### A computational survey of band gaps in crystals of space group P-3m1 that contain oxygen

For 17 crystals of space group P-3m1 that contain oxygen, the band gaps given below were computed with FLEUR at the PBEsol level. Structural relaxation preceded the present calculations and was carried out with PBE. The mean atomic mass listed in the table is derived from the composition rather than from the calculations.

```
crystal	band gap (eV)	mean atomic mass (u)
NaLiFe4O6	0.00	29.1
AlGaCu2O4	1.16	36.0
MgCu2SiO4	0.00	30.4
ScIn3O6	1.04	48.5
Gd2SO2	1.95	75.7
Y2PTe2O	0.00	80.0
Y2O3	4.07	45.2
LaLu2YO6	3.06	67.4
Sr2Li2Mg2O5	3.18	28.9
Ba2SrTi3O9	1.73	43.3
Zr2NbO6	0.00	41.3
Ba2SrHf3O9	3.56	69.4
NaLiSn4O6	0.00	50.1
Sc2O3	3.36	27.6
LaAl2BiO6	2.15	49.8
La2O3	3.77	65.2
TiAl2PbO6	0.00	40.5
```

The series Sc2O3 3.36 eV, Y2O3 4.07 eV, La2O3 3.77 eV, which differs only in one element of the same group, shows no uniform trend in band gap. A comparison of the band gap with the mean atomic mass yields no discernible pattern across this set. Averaged over the 3 crystals that contain lanthanum, the band gap is 2.99 eV. The other crystals average 1.43 eV.